### The elastic constant C13, mean nearest-neighbour distance, minimum optical phonon frequency and formation energy of crystals that contain selenium

We calculate the elastic constant C13, mean nearest-neighbour distance, minimum optical phonon frequency and formation energy of 11 crystals that contain selenium with PET-OMat-S, using UPET, and collect the values in the table below.

```json
[
  {"crystal": "Ti3SeS2 (P-6m2)", "C13 (GPa)": 78.66, "mean nearest-neighbour distance (Å)": 2.501, "min. optical phonon at Γ (cm⁻¹)": 150.2, "formation energy (eV/atom)": -1.3504},
  {"crystal": "Mg2SeS (P3m1)", "C13 (GPa)": 34.23, "mean nearest-neighbour distance (Å)": 2.500, "min. optical phonon at Γ (cm⁻¹)": 69.5, "formation energy (eV/atom)": -1.3318},
  {"crystal": "Mg5Se3S2 (I-4m2)", "C13 (GPa)": 42.44, "mean nearest-neighbour distance (Å)": 2.527, "min. optical phonon at Γ (cm⁻¹)": 55.0, "formation energy (eV/atom)": -1.3115},
  {"crystal": "Mg3Se2S (I-4m2)", "C13 (GPa)": 41.40, "mean nearest-neighbour distance (Å)": 2.538, "min. optical phonon at Γ (cm⁻¹)": 69.6, "formation energy (eV/atom)": -1.3007},
  {"crystal": "Mg2HgSeS2 (P3m1)", "C13 (GPa)": 33.30, "mean nearest-neighbour distance (Å)": 2.518, "min. optical phonon at Γ (cm⁻¹)": 33.6, "formation energy (eV/atom)": -0.9237},
  {"crystal": "Ba2CuTeSe6 (I4/m)", "C13 (GPa)": 11.38, "mean nearest-neighbour distance (Å)": 2.729, "min. optical phonon at Γ (cm⁻¹)": -55.1, "formation energy (eV/atom)": -0.8171},
  {"crystal": "CdPbTeSe (R3m)", "C13 (GPa)": 34.69, "mean nearest-neighbour distance (Å)": 3.007, "min. optical phonon at Γ (cm⁻¹)": 43.5, "formation energy (eV/atom)": -0.4235},
  {"crystal": "Ni2HgSe3 (P-3m1)", "C13 (GPa)": 25.96, "mean nearest-neighbour distance (Å)": 2.426, "min. optical phonon at Γ (cm⁻¹)": 49.9, "formation energy (eV/atom)": -0.2620},
  {"crystal": "Ge2SeS (P4/mmm)", "C13 (GPa)": 23.74, "mean nearest-neighbour distance (Å)": 2.781, "min. optical phonon at Γ (cm⁻¹)": -140.4, "formation energy (eV/atom)": -0.1877},
  {"crystal": "Al3AsSe3 (R3m)", "C13 (GPa)": 24.17, "mean nearest-neighbour distance (Å)": 2.586, "min. optical phonon at Γ (cm⁻¹)": 25.7, "formation energy (eV/atom)": -0.0680},
  {"crystal": "CuRuTeSe (R3m)", "C13 (GPa)": 79.25, "mean nearest-neighbour distance (Å)": 2.608, "min. optical phonon at Γ (cm⁻¹)": 61.1, "formation energy (eV/atom)": 0.1214}
]
```

On the whole, the elastic constant C13 rises with the minimum optical phonon frequency, with some exceptions. An exception is Mg2SeS: its minimum optical phonon frequency of 69.5 cm⁻¹ is higher than that of Mg5Se3S2 (55.0 cm⁻¹), while its elastic constant C13 of 34.23 GPa is lower than that of Mg5Se3S2 (42.44 GPa). The elastic constant C13 is highest for CuRuTeSe, at 79.25 GPa, and lowest for Ba2CuTeSe6, at 11.38 GPa. In the table, a negative frequency denotes an imaginary frequency, and an imaginary frequency shows that the structure is not stable in this form.